## Crystals of four elements and their longitudinal speed of sound, density and Young's modulus

The table contains 12 crystals of four elements. For each crystal it shows the longitudinal speed of sound, density and Young's modulus, calculated with PET-MAD-S 1.6 in UPET.

```
crystal             longitudinal speed of sound (km/s)  density (g/cm³)  Young's modulus (GPa)
Nb2Ge2BiSb (P4mm)                                4.816              9.3                  191.0
Al2Ga3InN6 (Cm)                                  7.709              5.5                  261.7
Sc3GaIn2N6 (P2/m)                                7.484              6.3                  281.7
Ga4GeSb2Se (I-42m)                               4.143              5.3                   74.3
Hf3Nb3CN5 (P2/m)                                 5.912             10.9                  288.9
Si3Ge4Pb2C (R3m)                                 3.858              5.8                   51.7
CaY4CdSe8 (F-43m)                                3.959              4.5                   39.5
HfSi3Pb2N8 (C2)                                  5.755              7.4                  186.3
AlGaIn2Sb4 (I-42m)                               3.795              5.3                   59.4
Sc4Zr2VTe2 (Amm2)                                4.668              5.5                   95.3
HfTa2SiC4 (P3m1)                                 5.730              9.4                  226.5
Li4Zn4SbP3 (P-43m)                               5.435              4.1                  112.0
```

As a rule of thumb for this table, the higher the longitudinal speed of sound, the higher the Young's modulus. Not every pair of crystals follows it. Al2Ga3InN6 and Hf3Nb3CN5 do not follow this tendency. Al2Ga3InN6 has the higher longitudinal speed of sound (7.709 km/s against 5.912 km/s), but its Young's modulus is lower (261.7 GPa against 288.9 GPa).

Split the table in two groups. The 4 crystals that contain nitrogen have a mean longitudinal speed of sound of 6.715 km/s, and all others have a mean of 4.550 km/s. Al2Ga3InN6 has the highest longitudinal speed of sound, 7.709 km/s. AlGaIn2Sb4 has the lowest, 3.795 km/s. This type of calculation does not establish that all of these crystals can be made, and some of them have never existed outside calculations.